The table below lists the net spin moment per atom, work function and density of states near the Fermi level of 20 films that contain copper, as calculated with PBEsol in VASP.

```
crystal	crystal structure	film	net moment per atom (μB)	work function (eV)	DOS within 0.2 eV of the Fermi level (states/eV per atom)
Co3Cu(100)	I4/mmm	7.0 Å	1.3	4.81	1.184
Co3Cu2(0001)	–	10 Å, Cu at the surface	1.0	5.08	0.821
CoNiCu(100)	Imm2	6.1 Å	0.8	4.56	1.307
MnAlCdCu(110)	P4mm	6.0 Å	0.8	4.43	0.731
CoCuPt(11-20)	P3m1	6.6 Å	0.7	4.84	1.076
MgFeCuMo(110)	P4mm	7.5 Å	0.6	4.03	0.764
CoNi2Cu2(110)	I4/mmm	5.3 Å	0.6	4.90	1.138
CoCu2(100)	I4/mmm	3.7 Å	0.6	4.54	0.653
CoNiCu2(100)	I-4m2	3.5 Å	0.5	4.85	1.091
CoCuAg(001)	–	11 Å, Ag at the surface	0.5	4.87	0.844
Ni6CuAg(111)	–	8 Å, Ag at the surface	0.4	5.12	1.322
CoCu3(110)	Pmmm	6.1 Å	0.4	4.95	0.848
CoCu3Ag(010)	Imm2	7.2 Å	0.3	4.55	0.906
CoCu4(100)	C2/m	10.9 Å	0.3	4.76	0.818
Ni3Cu2(110)	I4/mmm	7.0 Å	0.3	4.90	1.383
LiCu2F5(001)	Cmcm	14.6 Å	0.2	7.41	0.320
CdCu2O3(001)	–	7 Å, Cu at the surface	0.2	5.88	0.828
NiCu(110)	C2/m	9.5 Å	0.2	4.55	1.172
NiCu3(11-20)	R-3m	5.0 Å	0.1	4.52	0.741
CuSnO2(100)	I4mm	7.7 Å	0.1	4.85	0.506
```

No consistent connection between the density of states near the Fermi level and the net spin moment per atom can be discerned in these data. For the 7 crystals that contain nickel, the mean density of states near the Fermi level amounts to 1.165 states/eV per atom, compared with 0.792 states/eV per atom for the remainder of the table. Of the crystals in the table, Ni3Cu2(110) has the highest density of states near the Fermi level, at 1.383 states/eV per atom, and LiCu2F5(001) the lowest, at 0.320 states/eV per atom.